Using GPAW with PBEsol, we calculated the density of states near the Fermi level and defect formation energy of 12 point defects in crystals that contain germanium, and the results are collected in the table.

```json
[
  {"crystal": "TiPdGe", "crystal structure": "P-62m", "defect": "C interstitial, cell of 28 atoms", "DOS within 0.4 eV of the Fermi level (states/eV per atom)": 0.583, "defect formation energy (eV)": 1.6},
  {"crystal": "Ge3Sn", "crystal structure": "P-4m2", "defect": "Ge interstitial, cell of 33 atoms", "DOS within 0.4 eV of the Fermi level (states/eV per atom)": 0.259, "defect formation energy (eV)": 2.5},
  {"crystal": "Si3Ge2C", "crystal structure": "I-4m2", "defect": "Si-on-Ge antisite, cell of 30 atoms", "DOS within 0.4 eV of the Fermi level (states/eV per atom)": 0.078, "defect formation energy (eV)": -0.4},
  {"crystal": "ZrTi3Si3Ge", "crystal structure": "Pm", "defect": "Ti vacancy (site 1 of 3), cell of 31 atoms", "DOS within 0.4 eV of the Fermi level (states/eV per atom)": 0.473, "defect formation energy (eV)": 3.3},
  {"crystal": "WSiGe", "crystal structure": "Amm2", "defect": "Si-on-Ge antisite (next to 2 Ge, 3 Si and 5 W), cell of 24 atoms", "DOS within 0.4 eV of the Fermi level (states/eV per atom)": 0.199, "defect formation energy (eV)": -0.6},
  {"crystal": "SiGe2Pb", "crystal structure": "P-4m2", "defect": "F interstitial, cell of 33 atoms", "DOS within 0.4 eV of the Fermi level (states/eV per atom)": 0.183, "defect formation energy (eV)": -2.2},
  {"crystal": "Si3GeC2", "crystal structure": "P3m1", "defect": "Si interstitial, cell of 25 atoms", "DOS within 0.4 eV of the Fermi level (states/eV per atom)": 0.198, "defect formation energy (eV)": 0.8},
  {"crystal": "Ge5C", "crystal structure": "I-4m2", "defect": "Ge vacancy (site 1 of 3), cell of 29 atoms", "DOS within 0.4 eV of the Fermi level (states/eV per atom)": 0.147, "defect formation energy (eV)": 0.3},
  {"crystal": "Si2GeC", "crystal structure": "P3m1", "defect": "C vacancy, +2% biaxial strain in the (0001) plane, cell of 35 atoms", "DOS within 0.4 eV of the Fermi level (states/eV per atom)": 0.181, "defect formation energy (eV)": -1.0},
  {"crystal": "Ti2SiGe", "crystal structure": "Pmmm", "defect": "Si vacancy, cell of 31 atoms", "DOS within 0.4 eV of the Fermi level (states/eV per atom)": 0.709, "defect formation energy (eV)": 2.1},
  {"crystal": "Si4GeSn3", "crystal structure": "R3m", "defect": "Si-on-Ge antisite, cell of 32 atoms", "DOS within 0.4 eV of the Fermi level (states/eV per atom)": 0.148, "defect formation energy (eV)": 0.1},
  {"crystal": "Ge5Sn3", "crystal structure": "R3m", "defect": "F interstitial, cell of 33 atoms", "DOS within 0.4 eV of the Fermi level (states/eV per atom)": 0.117, "defect formation energy (eV)": -2.2}
]
```

In general, a higher defect formation energy goes with a higher density of states near the Fermi level in this table. For the Si-on-Ge antisite in Si3Ge2C (defect formation energy -0.4 eV, density of states near the Fermi level 0.078 states/eV per atom) and the F interstitial in SiGe2Pb (defect formation energy -2.2 eV, density of states near the Fermi level 0.183 states/eV per atom), the tendency fails: the higher defect formation energy belongs to the Si-on-Ge antisite in Si3Ge2C, yet its density of states near the Fermi level is lower. Also against the trend: the Ge vacancy in Ge5C has a higher defect formation energy than the Si-on-Ge antisite in WSiGe (0.3 eV vs. -0.6 eV) but a lower density of states near the Fermi level (0.147 states/eV per atom vs. 0.199 states/eV per atom). Among all entries, the Si vacancy in Ti2SiGe shows the highest density of states near the Fermi level (0.709 states/eV per atom) and the Si-on-Ge antisite in Si3Ge2C the lowest (0.078 states/eV per atom). All defects are neutral. Their energies refer to atoms exchanged with the pure elements.